Table of maximum zone-centre phonon frequency without LO shift, elastic constant C12 and lattice parameter c for crystals of space group P-4m2

Calculated values of the maximum zone-centre phonon frequency without LO shift, elastic constant C12 and lattice parameter c for 6 crystals of space group P-4m2 are collected in the table. The calculations used MEAM in LAMMPS.

```
crystal	max. phonon at Γ, no LO shift (cm⁻¹)	C12 (GPa)	c (Å)
Mn2Co3Ni3	296.06	150	7.10
CrFe2Co2Ni7	298.82	152	10.67
MnFe2Co2Ni7	299.62	147	10.70
Fe2Co3Ni3	300.60	164	7.12
MnCo4Ni3	304.46	154	7.09
FeCo4Ni3	306.18	173	7.08
```

On the whole, the elastic constant C12 is higher where the maximum zone-centre phonon frequency without LO shift is higher. MnFe2Co2Ni7 goes against this tendency. Its maximum zone-centre phonon frequency without LO shift is higher than that of Mn2Co3Ni3 (299.62 cm⁻¹ against 296.06 cm⁻¹), yet its elastic constant C12, 147 GPa, is lower than the 150 GPa of Mn2Co3Ni3. The maximum zone-centre phonon frequency without LO shift ranges from 296.06 cm⁻¹ for Mn2Co3Ni3 to 306.18 cm⁻¹ for FeCo4Ni3.